**Crystals that contain boron compared by mean nearest-neighbour distance and density**

Here we compare 17 crystals that contain boron by their mean nearest-neighbour distance and density. All values come from calculations with MACE-MPA-0 in MACE 0.3.16.

| crystal | mean nearest-neighbour distance (Å) | density (g/cm³) |
|---|---|---|
| YCo4B (P6/mmm) | 2.26 | 7.5 |
| CaNiBN (P4/nmm) | 1.84 | 4.3 |
| AlGa2B3P3N3 (P31m) | 1.80 | 3.8 |
| La3Ni2B2N3 (I4/mmm) | 2.06 | 7.0 |
| Al3BAs4 (Amm2) | 2.30 | 3.8 |
| Fe2NiPtB4 (Pm) | 1.98 | 9.7 |
| AlBSb2 (P-4m2) | 2.42 | 4.9 |
| Al5BAs6 (P3m1) | 2.38 | 3.7 |
| MnCrB2 (P2/c) | 1.95 | 6.6 |
| FeCoB2 (Imma) | 1.95 | 7.3 |
| YNiBC (P4/nmm) | 1.88 | 5.8 |
| MnCrB2 (I-4m2) | 1.96 | 6.6 |
| BaZrB2O6 (R-3) | 1.60 | 4.2 |
| WMoB4 (P-6m2) | 1.94 | 9.6 |
| Ni4B3 (C2/c) | 1.97 | 7.5 |
| Sc2GaBN4 (Aem2) | 1.76 | 4.3 |
| Sc2In2BN5 (R3m) | 2.19 | 6.0 |

Of all entries, AlBSb2 has the largest mean nearest-neighbour distance, at 2.42 Å, and BaZrB2O6 the smallest mean nearest-neighbour distance, at 1.60 Å. We find no clear pattern between the density and the mean nearest-neighbour distance in these crystals.